## Crystals that contain manganese: formation energy and volume per atom

The formation energy and volume per atom of 13 crystals that contain manganese follow. They were calculated with VASP 6.6.1, using PBE+U. The mean atomic mass is taken directly from the formula.

```
crystal,mean atomic mass (u),formation energy (eV/atom),volume per atom (Å³)
Na2MnFeF6 (P4/mbm),27.1,-2.836,13.58
Mn2WSO7 (P2_1),39.8,-2.012,15.43
Mn3PO7 (R3m),28.0,-2.133,12.29
Na2Mn3WO8 (C2/c),37.3,-2.088,13.10
K14MnNiO9 (P3),32.2,-1.319,21.16
Ca3NdMn2O8 (P4mm),35.9,-2.890,12.55
LiTmMnO4 (P4/nmm),42.1,-2.616,11.40
Li4Mn2Ag2O7 (C2),31.0,-1.644,10.64
K3MnNiO4 (Cmcm),32.8,-1.586,17.50
MnNi4GeO8 (F-43m),35.0,-1.517,10.40
Na2MnGeO4 (Pc),29.7,-2.120,14.51
Ba3MnCr2O9 (C2),47.7,-2.567,13.58
DyMnO3 (P6_3cm),53.1,-3.067,12.90
```

The volume per atom is largest for K14MnNiO9, 21.16 Å³, and smallest for MnNi4GeO8, 10.40 Å³. In this table the formation energy and the volume per atom show no clear relation. The mean volume per atom is 16.35 Å³ for the 3 crystals that contain nickel, and 13.00 Å³ for the rest.